Below are the maximum gap near the Fermi level and change in volume per atom for 9 point defects in crystals that contain selenium, calculated with r2SCAN as implemented in the unnamed plane-wave code.

```
crystal       crystal structure                      defect  max. gap near the Fermi level (eV)  change in volume (%)
Ag2HgSiSe2S2                 C2  Cl-doped, cell of 32 atoms                                0.41                 3.269
CuBSe2                    I-42d  Cd-doped, cell of 40 atoms                                1.68                 2.094
Cd5HgSeS5                  P31m                      20% As                                0.77                 1.725
Ga4GeSb2Se                I-42m  Bi-doped, cell of 40 atoms                                0.24                 0.525
SrCuSeF                  P4/nmm   S-doped, cell of 32 atoms                                1.79                -0.874
MgSe                   wurtzite                     6.25% S                                3.38                -0.925
Bi2SeO2                  I4/mmm                      10% In                                1.10                -1.200
Ag2SeO4                    Fddd  Li-doped, cell of 28 atoms                                1.01                -2.490
GaCuSe2                   I-42d   C-doped, cell of 40 atoms                                0.66                -2.830
```

Of all the entries, Cl-doped Ag2HgSiSe2S2 shows the largest change in volume per atom (3.269 %) and C-doped GaCuSe2 the smallest (-2.830 %). There is no obvious connection between the maximum gap near the Fermi level and the change in volume per atom across these crystals.